Maximum atomic spin moment, gap between filled and empty levels, change in volume per atom and distance to the site's neighbours across tungsten-doped crystals

The table below lists the maximum atomic spin moment, gap between filled and empty levels, change in volume per atom and distance to the site's neighbours of 6 tungsten-doped crystals, all calculated with r2SCAN in the unnamed plane-wave code.

\begin{tabular}{lrrrrrr}
\hline
crystal & crystal structure & defect & max. spin moment of an atom (μB) & gap between filled and empty levels (eV) & change in volume (\%) & mean distance to neighbours (Å) \\
\hline
InCuSe2 & I-42d & W-doped, cell of 40 atoms & 0.69 & 0.000 & -0.752 & 2.44 \\
BiVO4 & I4\_1/a & W-doped, cell of 24 atoms & 0.37 & 0.000 & 2.479 & 1.82 \\
Cu2ZnSnSe4 & I-4 & W-doped, cell of 40 atoms & 1.25 & 0.121 & -0.976 & 2.44 \\
GaCuSe2 & I-42d & W-doped, cell of 32 atoms & 0.66 & 0.000 & 0.509 & 2.43 \\
GaP & zinc blende & W-doped, cell of 32 atoms & 0.55 & 0.000 & 0.383 & 2.34 \\
Nb2Cu3O8 & P-1 & W-doped, cell of 26 atoms & 0.66 & 0.000 & -0.394 & 1.95 \\
\hline
\end{tabular}

The change in volume per atom runs from -0.976 % for W-doped Cu2ZnSnSe4 up to 2.479 % for W-doped BiVO4. Maximum atomic spin moment and change in volume per atom tend to move in opposite directions here. The crystals with a larger maximum atomic spin moment mostly show a smaller change in volume per atom. Compare W-doped GaCuSe2 and W-doped GaP: W-doped GaCuSe2 has a maximum atomic spin moment of 0.66 μB and W-doped GaP one of 0.55 μB, so W-doped GaCuSe2 has the larger maximum atomic spin moment. Its change in volume per atom is larger, though: 0.509 % for W-doped GaCuSe2, 0.383 % for W-doped GaP. 3 of the crystals contain selenium. Their change in volume per atom averages -0.406 %, while the others come to 0.823 %.